For 8 crystals that contain oxygen, the mean nearest-neighbour distance and density were calculated with WC, using Quantum ESPRESSO 7.5. The results are gathered in the table below.

| crystal | structure | mean nearest-neighbour distance (Å) | density (g/cm³) |
|---|---|---|---|
| MgZnO2 | P3m1 | 1.9726 | 4.263 |
| CaCuO2 | P4/mmm | 2.0540 | 4.891 |
| Na2WO4 | spinel | 1.9696 | 5.086 |
| RbLaTi2O6 | P4/mmm | 2.1056 | 5.750 |
| MgGa4CdO8 | F-43m | 2.0115 | 5.843 |
| ZrTeO | half-Heusler | 2.7352 | 6.189 |
| CdO | zinc blende | 2.1959 | 6.540 |
| Rb2TaNbO6 | Fm-3m | 2.1781 | 6.886 |

Among the crystals in the table, Rb2TaNbO6 has the highest density (6.886 g/cm³), and MgZnO2 has the lowest density (4.263 g/cm³). Crystals with a higher density tend to have a larger mean nearest-neighbour distance as well. Rb2TaNbO6 and ZrTeO are one example that goes against this tendency. Rb2TaNbO6 has the higher density (6.886 g/cm³ against 6.189 g/cm³), but its mean nearest-neighbour distance is smaller: 2.1781 Å against 2.7352 Å.